## On the maximum gap near the Fermi level, change in volume per atom and distance to the site's neighbours of point defects in crystals that contain indium

Here we turn to 20 point defects in crystals that contain indium. Their maximum gap near the Fermi level, change in volume per atom and distance to the site's neighbours, as listed in the table, come from calculations with r2SCAN+rVV10 performed in the unnamed plane-wave code.

```
crystal     crystal structure                                                               defect  max. gap near the Fermi level (eV)  change in volume (%)  mean distance to neighbours (Å)
InN               zinc blende                                                             12.5% Zr                               0.237                 1.051                             2.09
AlGa2In3N6               P3m1                                           Sn-doped, cell of 36 atoms                               0.284                 1.815                             2.10
CuInS2                  I-42d                                            W-doped, cell of 40 atoms                               0.309                -0.919                             2.31
InS                      Pnnm                                           Pb-doped, cell of 32 atoms                               0.425                -0.652                             2.79
InSe                      R3m                                            C-doped, cell of 28 atoms                               0.462                -3.494                             2.15
GaInN2                  P-4m2  Sn-doped, −0.5% biaxial strain in the (001) plane, cell of 32 atoms                               0.547                 0.334                             2.08
CrIn2TeO8                Cmmm                                            F-doped, cell of 24 atoms                               0.608                 0.899                             2.00
Ga5InN6                  P3m1                                           Si-doped, cell of 36 atoms                               0.692                -0.386                             1.79
InO                    I4/mmm                                                             5.56% Pb                               0.698                 2.082                             2.28
ScInTe3                Cmc2_1                                           Lu-doped, cell of 30 atoms                               0.756                 0.909                             3.02
InP               zinc blende                                           Te-doped, cell of 32 atoms                               0.799                 1.753                             2.73
AlGaIn2N4                  Cm                                                               25% Si                               1.146                -0.705                             1.78
Ga3InP4                  Amm2                                           Cd-doped, cell of 32 atoms                               1.294                -0.298                             2.48
Ga3InN4                P6_3mc                                           Zn-doped, cell of 32 atoms                               1.356                 0.261                             2.01
In2O3                    R-3c                                           Ge-doped, cell of 30 atoms                               1.441                -1.309                             1.97
Al3InAs3P                  Pm                                           Zn-doped, cell of 32 atoms                               1.519                -0.307                             2.43
AlIn3P4                 P-42m  Cd-doped, −2.4% biaxial strain in the (001) plane, cell of 32 atoms                               1.564                 0.972                             2.53
AlInP2                  P-4m2                                           Sn-doped, cell of 32 atoms                               1.589                 0.117                             2.56
In2Ge2O7                Fd-3m                                           Ga-doped, cell of 44 atoms                               1.963                 0.672                             1.96
Ga3InO6                    Cm                                                             8.33% Si                               2.558                 0.438                             1.65
```

At the upper end of the distance to the site's neighbours values stands Lu-doped ScInTe3 with 3.02 Å. The lower end is held by Ga3InO6 with 8.33% Si, with 1.65 Å. No clear relation between distance to the site's neighbours and change in volume per atom emerges from this table.